Films that contain sulfur: minimum direct gap and electron affinity

Calculated data: minimum direct gap and electron affinity of 14 films that contain sulfur. Method: HSE06@PBE. Program: GPAW. Structures were relaxed with PBEsol before these calculations.

| crystal | crystal structure | film | minimum direct gap (eV) | electron affinity (eV) |
|---|---|---|---|---|
| SnSeS(110) | Imma | 13.3 Å | 1.214 | 5.147 |
| Al5InSeC3S2(10-10) | – | 10 Å, In at the surface | 1.775 | 3.314 |
| AgBi2S3Cl(010) | P2_1/m | 7.9 Å | 1.887 | 4.030 |
| CdHgS2(11-20) | P3m1 | 6.2 Å | 2.550 | 4.007 |
| GaInS3(010) | Cc | 6.7 Å | 2.667 | 4.464 |
| CdS(11-20) | wurtzite | 10.3 Å | 2.671 | 4.046 |
| Zn2TeS(11-20) | R3m | 6.1 Å | 2.749 | 3.485 |
| Pb2P2S7(001) | C2 | 14.6 Å | 2.786 | 3.816 |
| Cd2PbS3(100) | Imm2 | 4.2 Å | 3.400 | 2.780 |
| MgCd2S3(11-20) | P3m1 | 4.1 Å | 3.488 | 3.400 |
| SrS(001) | rock salt | 14.9 Å | 3.504 | 1.756 |
| LiAlS2(11-20) | P3m1 | 5.6 Å | 4.087 | 3.095 |
| MgZn2S3(100) | I-4m2 | 3.8 Å | 4.114 | 2.996 |
| BaCSNCl(010) | P2_1/m | 4.6 Å | 5.372 | 1.822 |

Electron affinity and minimum direct gap tend to move in opposite directions. Where the electron affinity is larger, the minimum direct gap is mostly smaller. Compare CdS(11-20) with Al5InSeC3S2(10-10). CdS(11-20) has the larger electron affinity (4.046 eV against 3.314 eV), but its minimum direct gap is larger (2.671 eV against 1.775 eV). The largest electron affinity is that of SnSeS(110), at 5.147 eV. The smallest electron affinity is that of SrS(001), at 1.756 eV.